# Elastic constant C33 and c-axis lattice thermal conductivity at 300 K of crystals that contain fluorine

This entry recorded the elastic constant C33 and c-axis lattice thermal conductivity at 300 K of 8 crystals that contain fluorine. All values were calculated at the PBEsol level with VASP.

```
crystal  structure  C33 (GPa)  c-axis lattice thermal conductivity at 300 K (W/(m K))
MgF2        rutile      201.2                                                   26.92
AlF3          R-3c      169.2                                                   20.49
CaF2        rutile      140.4                                                   10.68
ZnF2        rutile      198.5                                                    9.28
BaSiF6        R-3m      133.4                                                    4.22
CaClF       P4/nmm       71.5                                                    2.05
SrClF       P4/nmm       78.7                                                    2.04
K2MgF4      I4/mmm       92.8                                                    2.00
```

- The c-axis lattice thermal conductivity at 300 K ranged from 2.00 W/(m K) for K2MgF4 to 26.92 W/(m K) for MgF2.
- A higher c-axis lattice thermal conductivity at 300 K mostly went together with a higher elastic constant C33.
- The tendency did not hold for CaClF and K2MgF4. With a higher c-axis lattice thermal conductivity at 300 K (2.05 W/(m K) against 2.00 W/(m K)), CaClF nevertheless had the lower elastic constant C33 of the two (71.5 GPa against 92.8 GPa).